Here are shear modulus, effective hole mass, elastic constant C12 and minimum direct gap of 10 crystals that contain rubidium. Every number comes from a PBEsol calculation in GPAW.

| crystal | structure | shear modulus (GPa) | hole mass (mₑ) | C12 (GPa) | minimum direct gap (eV) |
|---|---|---|---|---|---|
| RbInSe2 | R-3m | 19 | 0.524 | 30 | 1.274 |
| RbBiTe2 | P6_3/mmc | 15 | 1.142 | 19 | 1.279 |
| RbSnAs | P6_3mc | 17 | 0.263 | 19 | 0.460 |
| Rb4HCl3 | P4/mmm | 8 | 1.838 | 16 | 3.448 |
| Rb2GaInSe4 | I-42m | 13 | 0.573 | 12 | 1.925 |
| Rb2ScInSe4 | I-42m | 13 | 1.543 | 9 | 2.253 |
| Rb2Mg2SbP | P4mm | 16 | 0.534 | 8 | 1.149 |
| RbMgSb | P4/nmm | 14 | 0.482 | 8 | 1.149 |
| RbKS | P4/nmm | 8 | 1.718 | 5 | 2.180 |
| RbH | rock salt | 9 | 0.785 | 5 | 2.689 |

Crystals with a larger minimum direct gap tend to have a lower shear modulus, though not without exceptions. Compare RbInSe2 with Rb2Mg2SbP: minimum direct gap 1.274 eV against 1.149 eV, so RbInSe2 has the larger minimum direct gap. Its shear modulus, 19 GPa, is still higher than the 16 GPa of Rb2Mg2SbP.